Crystals of space group I-42d that contain sulfur, longitudinal speed of sound, Debye temperature and lattice parameter c

Table of longitudinal speed of sound, Debye temperature and lattice parameter c, calculated with r2SCAN in VASP, covering 8 crystals of space group I-42d that contain sulfur.

```
crystal  longitudinal speed of sound (km/s)  elastic Debye temperature (K)   c (Å)
SnS2                                  2.701                         165.97   9.895
Hg2TeS                                2.962                         145.92  12.481
Cd2TeS                                3.632                         184.53  12.397
GeS2                                  3.844                         261.59   9.038
Cd2SeS                                3.893                         197.68  12.010
AgGaS2                                4.540                         251.69  10.404
Mg2TeS                                4.760                         259.36  11.993
SiS2                                  5.115                         363.48   8.695
```

On the whole, crystals with a higher Debye temperature also have a higher longitudinal speed of sound, though not without exception. The trend fails for GeS2 and AgGaS2. Although the Debye temperature of GeS2 is higher (261.59 K, against 251.69 K), its longitudinal speed of sound is lower, at 3.844 km/s against 4.540 km/s.

The highest Debye temperature in the table is that of SiS2 (363.48 K), the lowest that of Hg2TeS (145.92 K). Moving one element down its group gives SiS2 363.48 K, GeS2 261.59 K, SnS2 165.97 K, a drop in the Debye temperature at every step.